Results for point defects in crystals that contain silicon: change in volume per atom and distance to the site's neighbours

For 7 point defects in crystals that contain silicon, the change in volume per atom and distance to the site's neighbours were calculated with PET-OMAD-S using UPET 0.3.1, and the results are collected in the table below.

| crystal | crystal structure | defect | change in volume (%) | mean distance to neighbours (Å) |
|---|---|---|---|---|
| NiPt3Si3Ge | Pm | Ga-doped, cell of 32 atoms | 0.3 | 2.63 |
| ZrNbSi2 | Pmc2_1 | 12.5% Sc | -0.1 | 2.69 |
| WMoSi2Ge2 | Amm2 | 16.7% Hf | 1.4 | 2.70 |
| Si | Ia-3 | 6.25% Bi | 4.5 | 2.73 |
| Si3Ge4Sn | Amm2 | 25% Bi, −2.4% biaxial strain in the (010) plane | 9.4 | 2.74 |
| TiTaSi4 | F222 | In-doped, cell of 36 atoms | 1.9 | 2.76 |
| TiSi2 | Cmcm | 25% Sb | 13.8 | 3.03 |

In terms of distance to the site's neighbours, the extremes are TiSi2 with 25% Sb (3.03 Å) and Ga-doped NiPt3Si3Ge (2.63 Å). The change in volume per atom and the distance to the site's neighbours broadly move together: crystals with a larger change in volume per atom mostly show a larger distance to the site's neighbours. The tendency does not hold for Ga-doped NiPt3Si3Ge and ZrNbSi2 with 12.5% Sc. The change in volume per atom is 0.3 % for Ga-doped NiPt3Si3Ge and -0.1 % for ZrNbSi2 with 12.5% Sc, while the distance to the site's neighbours is 2.63 Å and 2.69 Å respectively, so the distance to the site's neighbours of Ga-doped NiPt3Si3Ge is smaller. For the 3 entries that contain germanium, the mean distance to the site's neighbours comes to 2.69 Å. For all other entries it is 2.80 Å.